Below are the lattice parameter a, heat capacity at 300 K and Young's modulus of 7 crystals of space group P2_13. The values come from PBEsol calculations done in VASP, not from measurement.

| crystal | a (Å) | isobaric heat capacity at 300 K (J/(K·mol of atoms)) | Young's modulus (GPa) |
|---|---|---|---|
| PdBiSe | 6.4251 | 25 | 84 |
| CoSi | 4.3862 | 21 | 327 |
| NiAsSe | 5.7805 | 24 | 161 |
| AlPt | 4.8682 | 23 | 217 |
| PdAsS | 5.9257 | 24 | 117 |
| ReSi | 4.7641 | 23 | 280 |
| ZrSO | 5.6800 | 21 | 145 |

CoSi has the highest Young's modulus in the table, 327 GPa, and PdBiSe the lowest, 84 GPa. In most cases, the crystal with the larger lattice parameter a has the lower Young's modulus. Against the tendency, the Young's modulus of NiAsSe is higher than that of ZrSO (161 GPa against 145 GPa), even though NiAsSe has the larger lattice parameter a (5.7805 Å against 5.6800 Å).